Using CP2K 2026.2 with PBE+D4, we obtained the electron affinity and minimum direct gap of 6 films with (010) faces, listed in the table below. All crystals entered the calculations in structures previously relaxed with PBE.

```
crystal,crystal structure,film,electron affinity (eV),minimum direct gap (eV)
Al4SbAsP2(010),Cm,10.1 Å,4.61,0.9
Al4InAs2P3(010),Cm,8.0 Å,4.24,1.5
GaCuAsCl(010),Cc,3.9 Å,3.34,2.2
ZnCdHg2S4(010),Cm,10.3 Å,4.71,1.1
BiSbO4(010),Cmmm,14.9 Å,4.97,1.4
BaS2(010),C2/c,9.6 Å,2.73,1.7
```

The table shows a tendency for the minimum direct gap to drop as the electron affinity rises. Compare BiSbO4(010) and Al4SbAsP2(010): the electron affinity is 4.97 eV for BiSbO4(010) and 4.61 eV for Al4SbAsP2(010), while the minimum direct gap is 1.4 eV and 0.9 eV. Against the tendency, the minimum direct gap of BiSbO4(010) is larger.